# Densities of states near the Fermi level of crystals that contain titanium: calculated values

The table lists the densities of states near the Fermi level of 18 crystals that contain titanium, calculated with rev-vdW-DF2 in CP2K. Structural relaxation had been performed beforehand with PBEsol. The column for mean atomic mass followed from the composition alone and did not depend on the calculations.

| crystal | structure | DOS within 0.2 eV of the Fermi level (states/eV per atom) | mean atomic mass (u) |
|---|---|---|---|
| HfTiN | Cmmm | 0.449 | 80 |
| ZrTiNbN3 | Imm2 | 0.402 | 46 |
| TiSiGe | Fdd2 | 0.363 | 50 |
| Ti4ZnAs4Se | I4/mmm | 0.797 | 64 |
| TiGe3 | I4/mmm | 0.608 | 66 |
| ZrTiNbN3 | P3m1 | 0.394 | 46 |
| Ti2ZnPd | P4/mmm | 1.038 | 67 |
| TiO | C2/m | 0.390 | 32 |
| TiNb | P3m1 | 1.390 | 70 |
| ZrTi3 | P6_3/mmc | 1.145 | 59 |
| Ti3Al2W3 | R32 | 1.122 | 94 |
| TiGaSb | Fdd2 | 0.387 | 80 |
| TiTaAlC | P-3m1 | 0.268 | 67 |
| Ti2SeS | Imm2 | 0.194 | 52 |
| ZrHf2TiN4 | I4/mmm | 0.359 | 69 |
| TiGa3 | I4/mmm | 0.359 | 64 |
| Ti2BC | P2_1/m | 0.415 | 30 |
| TiNbSi4 | Amm2 | 0.413 | 42 |

Within this set of crystals, the mean atomic mass showed no clear dependence on the density of states near the Fermi level. The extremes of the density of states near the Fermi level were 1.390 states/eV per atom for TiNb and 0.194 states/eV per atom for Ti2SeS.